The table below lists the maximum atomic spin moment and gap between filled and empty levels of 7 point defects in crystals that contain chlorine, all calculated with rev-vdW-DF2 in VASP.

```
crystal    crystal structure                                       defect  max. spin moment of an atom (μB)  gap between filled and empty levels (eV)
CrCl3                 P3_212   Cl vacancy (site 2 of 3), cell of 23 atoms                              3.19                                     0.363
NiSnCl2O2               Pmm2  Cl vacancy (next to 2 Ni), cell of 23 atoms                              1.49                                     0.056
Ag2ReCl6                 R-3                 Re vacancy, cell of 35 atoms                              1.42                                     0.000
AlClO                   Pmmn                    N-doped, cell of 24 atoms                              0.45                                     0.692
BeCl2                   Ibam                                     12.5% Te                              0.45                                     0.634
SnCl2                   Pnma                                     12.5% Bi                              0.40                                     0.499
SbI3Cl8                  P-1                                     16.7% Se                              0.17                                     0.036
```

Of all the entries, SbI3Cl8 with 16.7% Se has the smallest maximum atomic spin moment (0.17 μB), while the Cl vacancy in CrCl3 has the largest (3.19 μB). Maximum atomic spin moment and gap between filled and empty levels don't seem to be connected in any obvious way here.